For 17 crystals of space group F-43m that contain copper we compute the mean nearest-neighbour distance and density with PBEsol, using GPAW, and collect the results in the table below.

| crystal | mean nearest-neighbour distance (Å) | density (g/cm³) |
|---|---|---|
| BaAlCuH6 | 1.933 | 3.775 |
| Cr4AlCuS8 | 2.293 | 3.884 |
| BaGaCuH6 | 1.910 | 4.450 |
| Cu2AuSn | 2.733 | 11.691 |
| NiCuAgSn | 2.668 | 9.901 |
| LuInCuAu | 2.880 | 12.420 |
| LaCdCuPt | 2.969 | 10.507 |
| Mn2CuPt | 2.580 | 11.574 |
| MgIn4CuS8 | 2.435 | 4.479 |
| CsRbInCuCl6 | 2.697 | 3.985 |
| AlCuPtRh | 2.616 | 11.703 |
| AlCuAgRh | 2.631 | 8.921 |
| LiIn2Cu | 2.862 | 6.904 |
| Co5CuSe8 | 2.296 | 7.044 |
| ZnCr4CuSe8 | 2.417 | 5.854 |
| InCu2Ag | 2.700 | 9.579 |
| FeCu6GeS8 | 2.225 | 4.577 |

Crystals with a higher density mostly have a larger mean nearest-neighbour distance as well. One exception concerns Mn2CuPt and LiIn2Cu: Mn2CuPt has the higher density, 11.574 g/cm³ compared with 6.904 g/cm³, but its mean nearest-neighbour distance, 2.580 Å, is smaller than the 2.862 Å of LiIn2Cu. The tendency fails again for Co5CuSe8 and CsRbInCuCl6. Co5CuSe8 has the higher density, 7.044 g/cm³ against 3.985 g/cm³, while its mean nearest-neighbour distance of 2.296 Å remains smaller than the 2.697 Å we find for CsRbInCuCl6.